**Calculated surface energy and work function for films with (10-10) faces**

We calculated surface energy and work function for 9 films with (10-10) faces with r2SCAN in GPAW, and the results are collected in the table below.

```
crystal          crystal structure    film  surface energy (J/m²)  work function (eV)
Y(10-10)                       hcp  18.7 Å                   1.03               3.380
Hf2TiC3(10-10)               P-3m1   8.3 Å                   4.13               3.678
Zr6GeBi2(10-10)              P-62m  19.8 Å                   1.32               3.749
NbN(10-10)               NiAs type  10.1 Å                   2.14               3.984
Nb2Al3Cu(10-10)           P6_3/mmc   8.8 Å                   2.24               4.218
WB2(10-10)                P6_3/mmc   7.6 Å                   3.35               4.312
Cu2Ag(10-10)                 P-3m1   9.3 Å                   1.21               4.486
ZnGaAu(10-10)                P-62m  18.8 Å                   0.92               4.682
InAgO2(10-10)                 R-3m   5.7 Å                   1.35               5.593
```

The work function is largest for InAgO2(10-10), at 5.593 eV, and smallest for Y(10-10), at 3.380 eV. We could not find any clear link between surface energy and work function in these results.